The c-axis product of resistivity and mean free path and Drude plasma energy of 10 crystals of space group I4mm were calculated with PBEsol by means of VASP. The values are reported in the table below. It should be borne in mind that the mean atomic mass is determined by the chemical formula alone and was not calculated.

| crystal | c-axis product of resistivity and mean free path (×10⁻¹⁶ Ω m²) | Drude plasma energy (eV) | mean atomic mass (u) |
|---|---|---|---|
| FeCoNi | 8.2 | 6.02 | 57.82 |
| TiTaNbN3 | 6.2 | 9.30 | 60.62 |
| AlCuRu | 12.6 | 4.78 | 63.87 |
| LaRuSi3 | 12.4 | 4.22 | 64.85 |
| FeCoPd | 16.8 | 5.64 | 73.73 |
| InNiCu | 7.4 | 6.89 | 79.02 |
| HfTaNbC3 | 8.6 | 6.45 | 81.40 |
| CdRhGe3 | 29.9 | 5.46 | 86.64 |
| FeCoPt | 12.7 | 6.01 | 103.29 |
| LaIrGe3 | 17.7 | 3.73 | 109.80 |

At one end of the range lies CdRhGe3, with a c-axis product of resistivity and mean free path of 29.9 ×10⁻¹⁶ Ω m², and at the other end lies TiTaNbN3, with a c-axis product of resistivity and mean free path of 6.2 ×10⁻¹⁶ Ω m². The Drude plasma energy and the c-axis product of resistivity and mean free path are broadly related in the opposite sense, a higher Drude plasma energy usually going with a smaller c-axis product of resistivity and mean free path. The tendency does not hold for FeCoPd and LaRuSi3. Here FeCoPd has the higher Drude plasma energy (5.64 eV, against 4.22 eV for LaRuSi3), but its c-axis product of resistivity and mean free path, 16.8 ×10⁻¹⁶ Ω m², is larger than the 12.4 ×10⁻¹⁶ Ω m² found for LaRuSi3.